For each of 13 crystals that contain lutetium, mean nearest-neighbour distance, minimum optical phonon frequency and elastic constant C13 are given. These were obtained with MACE-MPA-0, run in MACE.

| crystal | structure | mean nearest-neighbour distance (Å) | min. optical phonon at Γ (cm⁻¹) | C13 (GPa) |
|---|---|---|---|---|
| Lu2BiAs | R-3m | 2.9254 | 84.77 | 50.9 |
| Lu2ScGaS6 | P-6m2 | 2.5083 | -94.53 | 60.0 |
| LaLu2ScO6 | P3m1 | 2.2224 | 59.41 | 99.7 |
| NaLu2CuO4 | I-4m2 | 2.2334 | 55.02 | 74.7 |
| LuNbO4 | I4_1/amd | 1.9289 | 42.02 | 81.1 |
| LuY3O6 | R3 | 2.2262 | 129.40 | 87.5 |
| La5LuO9 | R3 | 2.3522 | 61.06 | 57.6 |
| LuPdGe | P6_3mc | 2.6904 | 83.67 | 77.6 |
| LuYO3 | R-3c | 2.1823 | -195.11 | 65.5 |
| LaLuO3 | P6_3/mmc | 2.2340 | 54.95 | 76.4 |
| LaLuBiSb | R3m | 3.1447 | 90.30 | 37.8 |
| LuNbSi2O8 | I-4m2 | 1.7288 | 136.22 | 131.7 |
| LuScAl2O6 | P4/mmm | 1.9710 | -239.45 | 110.0 |

Where the elastic constant C13 is higher, the mean nearest-neighbour distance is usually smaller. The trend is not followed by LuPdGe and LuYO3. The elastic constant C13 of LuPdGe is higher (77.6 GPa, against 65.5 GPa for LuYO3), while the mean nearest-neighbour distance of LuPdGe, at 2.6904 Å, is larger than the 2.1823 Å of LuYO3. One more exception concerns LaLu2ScO6 and LuNbO4. The elastic constant C13 is higher for LaLu2ScO6 (99.7 GPa) than for LuNbO4 (81.1 GPa), while the mean nearest-neighbour distance of LaLu2ScO6 (2.2224 Å) is larger than that of LuNbO4 (1.9289 Å). Of all entries, LuNbSi2O8 has the highest elastic constant C13 (131.7 GPa) and LaLuBiSb the lowest (37.8 GPa). The mean elastic constant C13 is 87.1 GPa for the 9 crystals that contain oxygen and 56.6 GPa for all others. Imaginary phonon frequencies are entered as negative numbers. Where one appears, the structure is not stable in this form.